### Elastic constant C13, elastic constant C12 and band gap computed for a set of crystals that contain molybdenum

For 13 crystals that contain molybdenum, the elastic constant C13, elastic constant C12 and band gap were calculated with optB88-vdW in CP2K and are given in the table.

| crystal | structure | C13 (GPa) | C12 (GPa) | band gap (eV) |
|---|---|---|---|---|
| WMo3Te8 | P-6m2 | 11.08 | 33.4 | 0.76 |
| WMoTe2Se2 | P-6m2 | 11.16 | 36.0 | 0.59 |
| MoSe2 | P6_3/mmc | 11.70 | 42.4 | 0.91 |
| WMoSe4 | P-6m2 | 11.96 | 41.3 | 0.93 |
| MoTeSe | P6_3mc | 12.33 | 37.6 | 0.76 |
| WMoSe2S2 | P3m1 | 12.35 | 49.4 | 0.84 |
| NbWMo2S8 | P-6m2 | 12.45 | 63.0 | 0.00 |
| Mo2SeS3 | P3m1 | 12.88 | 55.1 | 0.68 |
| MoTeS | P6_3mc | 13.59 | 43.9 | 0.45 |
| MoP | WC type | 140.99 | 115.8 | 0.00 |
| NbMo3 | P4/mmm | 142.85 | 144.7 | 0.00 |
| TaVMo | P3m1 | 172.14 | 172.5 | 0.00 |
| NbMoN2 | P-6m2 | 193.40 | 168.1 | 0.00 |

- A higher elastic constant C12 mostly goes with a higher elastic constant C13 in this table.
- An exception appears when MoSe2 is compared with MoTeSe. With an elastic constant C12 of 42.4 GPa against 37.6 GPa, MoSe2 has the higher elastic constant C12, while its elastic constant C13 (11.70 GPa) is lower than that of MoTeSe (12.33 GPa).
- Another exception concerns NbWMo2S8 and MoTeS. The elastic constant C12 of NbWMo2S8 is higher (63.0 GPa against 43.9 GPa), but its elastic constant C13 is lower (12.45 GPa against 13.59 GPa for MoTeS).
- TaVMo has the highest elastic constant C12 in the set, 172.5 GPa, while WMo3Te8 has the lowest elastic constant C12, 33.4 GPa.
- Averaged over the 3 crystals that contain niobium, the elastic constant C12 is 125.3 GPa. The remaining crystals average 62.7 GPa.